## Volume per atom, minimum optical phonon frequency and effective hole mass of crystals that contain barium

For 6 crystals that contain barium I have computed the volume per atom, minimum optical phonon frequency and effective hole mass with optB88-vdW, using CP2K 2026.2. The results are collected in the table below. The mean atomic mass in the table is not a result of the calculations. It follows directly from the chemical formula.

```
crystal  structure  volume per atom (Å³)  min. optical phonon at Γ (cm⁻¹)  hole mass (mₑ)  mean atomic mass (u)
Ba3GeS4      Pm-3m                31.206                             -200             0.6                 76.61
BaTiO3        P4mm                13.362                             -144             1.2                 46.64
Ba3PbS4      Pm-3m                32.312                              -94             0.2                 93.43
BaZrS3        P3m1                25.946                               83             0.9                 64.95
BaTiS3        P3m1                24.156                               85             1.0                 56.28
BaSnO2        P4mm                19.157                              123             1.0                 72.01
```

A larger volume per atom goes, in most cases, with a smaller effective hole mass. Of the crystals in the table, BaTiO3 has the largest effective hole mass, 1.2 mₑ, and Ba3PbS4 the smallest, 0.2 mₑ.

Following common practice, I write imaginary phonon frequencies with a minus sign. Whenever the table contains such a value, the structure cannot be stable in this arrangement.